The Young's modulus and mean nearest-neighbour distance shown here were obtained from PBE calculations in the unnamed code for 8 crystals of space group Fm-3m. Calculations like these said nothing about whether the crystals can all be made. Some of them have never been more than paper structures.

| crystal | Young's modulus (GPa) | mean nearest-neighbour distance (Å) |
|---|---|---|
| BaSr3 | 15.10 | 4.1812 |
| KHf2AlO6 | 179.57 | 2.2340 |
| Cs6TeSF2 | 21.95 | 3.1540 |
| Cs2TiCl6 | 10.98 | 2.6754 |
| Sc6Al2CN | 201.88 | 2.4108 |
| InW3 | 135.08 | 2.8132 |
| Y2Sc6CN | 62.73 | 2.5139 |
| Cu6PdPt | 138.40 | 2.6328 |

When the crystals were compared, those with a higher Young's modulus mostly had a smaller mean nearest-neighbour distance. The trend was broken by Cs6TeSF2 and Cs2TiCl6: although the Young's modulus of Cs6TeSF2 (21.95 GPa) was higher than that of Cs2TiCl6 (10.98 GPa), its mean nearest-neighbour distance (3.1540 Å) was larger than that of Cs2TiCl6 (2.6754 Å). The Young's modulus ranged from 10.98 GPa for Cs2TiCl6 to 201.88 GPa for Sc6Al2CN.